For each of 7 point defects in crystals that contain zinc, the table gives the distance to the site's neighbours, maximum gap near the Fermi level and change in volume per atom, computed with PBEsol using the VASP 6.6.1 code.

```
crystal	crystal structure	defect	mean distance to neighbours (Å)	max. gap near the Fermi level (eV)	change in volume (%)
HfZnCu2Se4	I-4	In-doped, cell of 32 atoms	2.71	0.600	1.7
Zn8Se3S5	P3m1	6.67% P	2.29	1.306	0.0
SrZn2P2	P-3m1	Si-doped, cell of 30 atoms	2.45	0.487	0.5
ZnGeO3	R-3	Cd-doped, cell of 40 atoms	2.14	2.206	1.9
ZnTe	zinc blende	Cd-doped, cell of 32 atoms	2.78	1.180	1.2
Zn4Si3GeN8	P1	C-doped, cell of 32 atoms	1.83	2.285	0.9
Mg4ZnO5	R-3m	F-doped, cell of 40 atoms	2.24	2.741	2.0
```

No crystal in the table has a distance to the site's neighbours above that of Cd-doped ZnTe, which comes to 2.78 Å, and none falls below that of C-doped Zn4Si3GeN8, at 1.83 Å. Where the distance to the site's neighbours is larger, the maximum gap near the Fermi level is usually smaller. The trend is not without exceptions. The distance to the site's neighbours of Cd-doped ZnTe is larger than that of Si-doped SrZn2P2, 2.78 Å compared with 2.45 Å, but the maximum gap near the Fermi level of Cd-doped ZnTe is larger: 1.180 eV against 0.487 eV.